### Density and volume per atom of crystals that contain arsenic

The table lists the density and volume per atom of 14 crystals that contain arsenic, calculated with PET-MAD-S 1.6+D3(BJ) in UPET.

| crystal | structure | density (g/cm³) | volume per atom (Å³) |
|---|---|---|---|
| AlGaIn4As6 | Cm | 5.34 | 26.0 |
| AlGa4Sb3As2 | Cm | 5.25 | 26.0 |
| Mg3As2 | P-3m1 | 3.58 | 20.7 |
| GaIn3As4 | P-43m | 5.58 | 26.5 |
| LaAs2 | P2_1/c | 6.40 | 25.0 |
| Cu6Hg3As4S12 | R3 | 5.53 | 20.0 |
| Ga3InAs2P2 | Cm | 4.95 | 22.5 |
| Ba3Cd2As4 | C2/m | 5.90 | 29.3 |
| GaAl3As4 | P-43m | 4.14 | 22.6 |
| GaIn2As3 | Imm2 | 5.57 | 26.1 |
| AsPO4 | Pnma | 3.78 | 12.4 |
| Bi4AsTe4Cl | C2/m | 7.41 | 32.6 |
| Ba2Cd2BiAsF2 | P4mm | 6.91 | 24.7 |
| Al3SbAs2 | I-4m2 | 3.96 | 24.6 |

At 32.6 Å³, the volume per atom of Bi4AsTe4Cl is the largest in the table. That of AsPO4, at 12.4 Å³, is the smallest. Crystals with a larger volume per atom tend to have a higher density, though not in every case. GaIn2As3 runs against this: its volume per atom is larger than that of Ba2Cd2BiAsF2 (26.1 Å³ against 24.7 Å³), yet its density is lower (5.57 g/cm³ against 6.91 g/cm³). Al3SbAs2 and Cu6Hg3As4S12 form a further exception: Al3SbAs2 has the larger volume per atom (24.6 Å³ against 20.0 Å³), yet its density is lower than that of Cu6Hg3As4S12 (3.96 g/cm³ against 5.53 g/cm³). A crystal's density is its mean atomic mass over its volume per atom. In units of u and Å³, a factor of 1.6605 converts the quotient to g/cm³.